**Defect formation energy, outward shift of the neighbours and maximum shift of a host atom for a set of tin vacancies**

Below are defect formation energy, outward shift of the neighbours and maximum shift of a host atom of 9 tin vacancies. They come from PET-MAD-S 1.6+D3(BJ) calculations run in UPET.

| crystal | crystal structure | defect | defect formation energy (eV) | mean outward shift of neighbours (Å) | max. shift of a host atom (Å) |
|---|---|---|---|---|---|
| Sn3SeS5 | P3m1 | Sn vacancy (site 2 of 3), cell of 35 atoms | 3.8 | 0.025 | 1.130 |
| Zr2Sn2Se5S3 | Cm | Sn vacancy (next to 1 S and 5 Se), cell of 23 atoms | 3.7 | −0.308 | 1.054 |
| Sn2SeS3 | Imm2 | Sn vacancy (next to 5 S and 1 Se), cell of 23 atoms | 3.5 | −0.339 | 2.212 |
| GeSn3Se8 | P2/m | Sn vacancy (site 3 of 3), cell of 23 atoms | 3.4 | 0.215 | 0.971 |
| ZrSnSe4 | P-3m1 | Sn vacancy, cell of 23 atoms | 3.3 | −0.233 | 1.316 |
| SnSeS | C2 | Sn vacancy (next to 2 S and 4 Se), cell of 23 atoms | 3.2 | −0.068 | 1.323 |
| Ge5Sn3 | P3m1 | Sn vacancy (site 2 of 3), cell of 31 atoms | 2.5 | −0.402 | 0.446 |
| SnSe2 | CdI2 type | Sn vacancy, cell of 26 atoms | 2.0 | −0.070 | 0.823 |
| ZnSnSe2 | R3m | Sn vacancy, cell of 27 atoms | 1.7 | 0.020 | 0.208 |

Of all entries, the Sn vacancy in GeSn3Se8 has the largest outward shift of the neighbours (0.215 Å). The Sn vacancy in Ge5Sn3 has the smallest (−0.402 Å). In these data, the outward shift of the neighbours does not follow the maximum shift of a host atom in any clear way. We consider neutral defects only. Each energy assumes that atoms are exchanged with the pure elements.